### Calculated lattice parameter b and lattice parameter a for crystals of space group Pnnm that contain germanium

This entry recorded the lattice parameter b and lattice parameter a of 9 crystals of space group Pnnm that contain germanium. All values were calculated at the PBEsol level with VASP 6.6.1.

| crystal | b (Å) | a (Å) |
|---|---|---|
| GeC | 5.674 | 5.319 |
| LiPtGe2 | 6.005 | 5.039 |
| CuPtGe2 | 6.407 | 5.132 |
| CoCuGe2 | 6.473 | 4.868 |
| CuIrGe2 | 6.564 | 5.055 |
| AuPtGe2 | 6.672 | 5.558 |
| SiGe | 6.738 | 6.442 |
| CrGeTe2 | 7.176 | 6.695 |
| MgGe2B2 | 7.237 | 5.915 |

The table showed a tendency for crystals of larger lattice parameter a to have a larger lattice parameter b. The tendency did not hold for GeC and CoCuGe2. With a larger lattice parameter a (5.319 Å against 4.868 Å), GeC nevertheless had the smaller lattice parameter b of the two (5.674 Å against 6.473 Å).